Calculated maximum shift of a host atom and defect formation energy for boron interstitials

Table of maximum shift of a host atom and defect formation energy, calculated with PBEsol in VASP, covering 9 boron interstitials.

| crystal | crystal structure | defect | max. shift of a host atom (Å) | defect formation energy (eV) |
|---|---|---|---|---|
| BN | Cmc2_1 | B interstitial, +1% biaxial strain in the (11-20) plane, cell of 33 atoms | 0.7 | 13.75 |
| B5As2P3 | R3m | B interstitial, cell of 41 atoms | 0.8 | 4.87 |
| Ga3B2As5 | R3m | B interstitial, cell of 31 atoms | 0.9 | 2.52 |
| Pt2Sn3 | P6_3/mmc | B interstitial, cell of 31 atoms | 0.6 | 2.33 |
| B2PN | R3m | B interstitial, cell of 29 atoms | 0.7 | 1.93 |
| WC | WC type | B interstitial, −1.5% biaxial strain in the (0001) plane, cell of 37 atoms | 0.1 | 1.48 |
| Al7Cu | Pmmm | B interstitial, cell of 33 atoms | 0.2 | 1.28 |
| NbVC | P3m1 | B interstitial, cell of 28 atoms | 0.1 | -0.92 |
| Pd | hcp | B interstitial, cell of 37 atoms | 0.1 | -1.08 |

Range of defect formation energy: from -1.08 eV for the B interstitial in Pd up to 13.75 eV for the B interstitial in BN. The maximum shift of a host atom broadly follows the defect formation energy: a higher defect formation energy usually comes with a larger maximum shift of a host atom. The B interstitial in BN goes against this: its defect formation energy is higher than that of the B interstitial in Ga3B2As5 (13.75 eV against 2.52 eV), yet its maximum shift of a host atom of 0.7 Å is smaller than the 0.9 Å of the B interstitial in Ga3B2As5. Mean defect formation energy: 5.77 eV for the 4 crystals that contain boron, 0.62 eV for the rest. Defects are neutral. Energies refer to atoms exchanged with the pure elements.